## Table of mean nearest-neighbour distance and density of states near the Fermi level for crystals that contain hafnium

Please find below the mean nearest-neighbour distance and density of states near the Fermi level of 9 crystals that contain hafnium, which I calculated with LDA in VASP.

| crystal | structure | mean nearest-neighbour distance (Å) | DOS within 0.2 eV of the Fermi level (states/eV per atom) |
|---|---|---|---|
| Hf2Al3Pd | R-3m | 2.6968 | 0.91 |
| ZrHfSiGe | Pmm2 | 2.6942 | 0.37 |
| ZrHfSi2 | Pmmn | 2.6851 | 0.40 |
| HfTiSi2 | P2_1/m | 2.5011 | 0.27 |
| ZrHfC2 | P4/mmm | 2.3061 | 0.14 |
| Hf2CN | Pnnm | 2.2528 | 0.33 |
| ZrHf2CN2 | Imm2 | 2.2417 | 0.26 |
| Hf2TiAlC4 | Pmmm | 2.1963 | 0.32 |
| Ba2HfReO6 | P4/mmm | 2.1859 | 0.24 |

In the table, Hf2Al3Pd has the highest density of states near the Fermi level and ZrHfC2 the lowest density of states near the Fermi level, with values of 0.91 states/eV per atom and 0.14 states/eV per atom respectively. The mean nearest-neighbour distance and the density of states near the Fermi level tend to rise together: crystals with a larger mean nearest-neighbour distance mostly show a higher density of states near the Fermi level. This does not hold for ZrHfC2 and Hf2TiAlC4. The mean nearest-neighbour distance of ZrHfC2 is larger, at 2.3061 Å against 2.1963 Å, but its density of states near the Fermi level is lower, at 0.14 states/eV per atom against 0.32 states/eV per atom. For Hf2Al3Pd and ZrHfSiGe, the mean nearest-neighbour distance hardly differs (2.6968 Å against 2.6942 Å), while the density of states near the Fermi level differs clearly (0.91 states/eV per atom against 0.37 states/eV per atom).